### Table of bulk modulus and density for crystals that contain gold

We ran PBEsol calculations in VASP 6.6.1 for 12 crystals that contain gold. The table shows the resulting bulk modulus and density.

| crystal | structure | bulk modulus (GPa) | density (g/cm³) |
|---|---|---|---|
| Au2O | Pn-3m | 119 | 13.2 |
| InAuTe2 | I-42d | 50 | 7.2 |
| Ag3Au | P4/mmm | 132 | 12.9 |
| YAuSn | half-Heusler | 91 | 9.2 |
| CsAuBr3 | I4/mmm | 17 | 5.7 |
| CsAu3Se2 | P-3m1 | 13 | 8.3 |
| Sc3AuRh2 | P-3m1 | 138 | 8.7 |
| AuPdSn8 | C222 | 65 | 8.6 |
| AuSn | Cmmm | 91 | 12.4 |
| AlGaAu | half-Heusler | 105 | 8.9 |
| Au7Pd | Fm-3m | 180 | 18.5 |
| GaAuS2 | R-3m | 80 | 6.9 |

Au7Pd has the highest density here (18.5 g/cm³). CsAuBr3 has the lowest (5.7 g/cm³). On the whole, the bulk modulus is higher in crystals whose density is higher. AuSn and Sc3AuRh2 go against this tendency. AuSn has the higher density (12.4 g/cm³ against 8.7 g/cm³), but its bulk modulus is lower (91 GPa against 138 GPa). Sc3AuRh2 and AuPdSn8 have nearly the same density, 8.7 g/cm³ and 8.6 g/cm³. Their bulk modulus differs clearly: 138 GPa against 65 GPa.